This table holds density of states near the Fermi level, maximum atomic spin moment and surface energy of 11 films that contain selenium, each computed with PBE using GPAW.

```
crystal         crystal structure    film  DOS within 0.2 eV of the Fermi level (states/eV per atom)  max. spin moment of an atom (μB)  surface energy (J/m²)
Co3Se4(001)                  C2/m   5.4 Å                                                       0.87                             0.644                    0.7
TaVSe4(010)                  Cmmm   8.9 Å                                                       0.69                             1.612                    0.1
CrSe(10-10)             NiAs type   9.8 Å                                                       0.42                             3.451                    0.5
TiCrSe2(10-10)              P-3m1   9.5 Å                                                       0.58                             3.362                    0.5
FeCuSe2(11-20)               P3m1   5.9 Å                                                       0.50                             2.543                    0.1
FeSe(10-10)             NiAs type   9.9 Å                                                       1.09                             2.577                    0.6
FeAuSe2(11-20)                R3m   4.1 Å                                                       1.09                             3.182                    0.1
Ga2NiSe4(101)               I-42m  14.8 Å                                                       0.47                             1.122                    0.4
FeHSe2(010)                  Pnnm   8.9 Å                                                       0.75                             2.315                    0.3
Fe2TeSe(11-20)              P-6m2   6.0 Å                                                       0.86                             2.389                    0.6
MnFeSe2(11-20)              P-3m1   3.8 Å                                                       1.11                             3.976                    0.2
```

The maximum atomic spin moment ranges from 0.644 μB for Co3Se4(001) to 3.976 μB for MnFeSe2(11-20). No clear link between the surface energy and the maximum atomic spin moment is visible here.